### Computed maximum atomic spin moment, formation energy and band gap on the k-point mesh for a set of crystals that contain fluorine

The table lists the maximum atomic spin moment, formation energy and band gap on the k-point mesh of 11 crystals that contain fluorine, calculated with PBE+U in VASP. Gaps under 0.1 eV are given as zero.

```
crystal,max. spin moment of an atom (μB),formation energy (eV/atom),gap on the k-point mesh (eV)
Cs2Cr3AgF12 (R-3m),2.9,-2.909,1.7
K2MnNiF8 (P2_1/c),3.1,-2.711,1.4
Sr2Ca2Co3F14 (P-62m),2.8,-3.379,2.8
MnNiCu2F7 (Imma),4.5,-2.065,0.0
Ba2Ca2MnF10 (C2/m),4.7,-3.903,4.5
NaBe3NiF9 (P-6c2),1.9,-3.233,6.3
NaMnCuF6 (P4_2nm),3.9,-2.520,0.2
BaEu3Cl4F4 (P4mm),6.7,-3.567,2.8
V4Cr2O9F3 (Amm2),3.0,-2.581,0.0
NaMnAg2F6 (P2_1/c),3.9,-2.221,1.3
CaFeF4 (I4/mcm),3.8,-3.376,3.6
```

- Crystals with a larger band gap on the k-point mesh tend to have a lower formation energy.
- The trend does not hold for NaBe3NiF9 against BaEu3Cl4F4. Although NaBe3NiF9 has a larger band gap on the k-point mesh, 6.3 eV compared with 2.8 eV, its formation energy of -3.233 eV/atom is higher than the -3.567 eV/atom of BaEu3Cl4F4.
- Dividing the table by whether the crystals contain calcium gives 3 crystals with a mean band gap on the k-point mesh of 3.6 eV and a remainder with a mean of 1.7 eV.